**Computed density, mean nearest-neighbour distance and band gap for crystals that contain oxygen**

Using PBE as implemented in VASP, we computed the density, mean nearest-neighbour distance and band gap of 8 crystals that contain oxygen. The table below summarizes these values. It is usual for PBE to give band gaps that are smaller than those found by measurement.

```
crystal     structure  density (g/cm³)  mean nearest-neighbour distance (Å)  band gap (eV)
Na2Si2O5         Ccc2              2.4                                1.780          4.358
CuAgO            Cmme              6.5                                1.939          0.239
Ti2NbVO8         Pmmm              4.7                                1.981          0.000
LuTaO4           R-3m             10.3                                2.112          2.622
MgCd5O6            Cm              5.8                                2.148          0.168
Ba3Ti2NbO9      P-3m1              6.1                                2.190          0.000
LaCoTeO2         Pmm2              6.2                                2.255          0.000
Na5In3O4         C2/m              3.9                                2.269          0.000
```

As a rule, though not without exceptions, a larger band gap goes along with a smaller mean nearest-neighbour distance in this set. An exception is MgCd5O6: its band gap is larger than that of Ti2NbVO8 (0.168 eV against 0.000 eV), yet its mean nearest-neighbour distance is larger (2.148 Å against 1.981 Å). Of all the entries, Na5In3O4 reaches the largest mean nearest-neighbour distance, 2.269 Å, whereas Na2Si2O5 shows the smallest, 1.780 Å.